Results for crystals of space group P2_1/c that contain sulfur: minimum direct gaps

For 9 crystals of space group P2_1/c that contain sulfur I computed the minimum direct gaps with HSE06@PBE in GPAW 26.7.0. The table gives the results. I used structures that had been relaxed beforehand with PBEsol. Unlike the other columns, the mean atomic mass follows directly from the formula.

```
crystal   minimum direct gap (eV)  mean atomic mass (u)
Na2Zn2S3                    3.215                  39.0
BaSnS2                      2.407                  80.0
HfS2                        2.125                  80.9
NaBS2                       3.162                  24.5
PbS2O5                      5.095                  43.9
ZrHfS4                      1.355                  66.3
BaPS3                       4.218                  52.9
RbHSO4                      7.540                  26.1
RuSbS                       1.807                  85.0
```

RbHSO4 has the largest minimum direct gap in the table (7.540 eV), and ZrHfS4 has the smallest minimum direct gap (1.355 eV). As a tendency, the crystals whose minimum direct gap is larger have a lower mean atomic mass. One exception is PbS2O5: its minimum direct gap is larger than that of NaBS2 (5.095 eV against 3.162 eV), yet its mean atomic mass is higher (43.9 u against 24.5 u).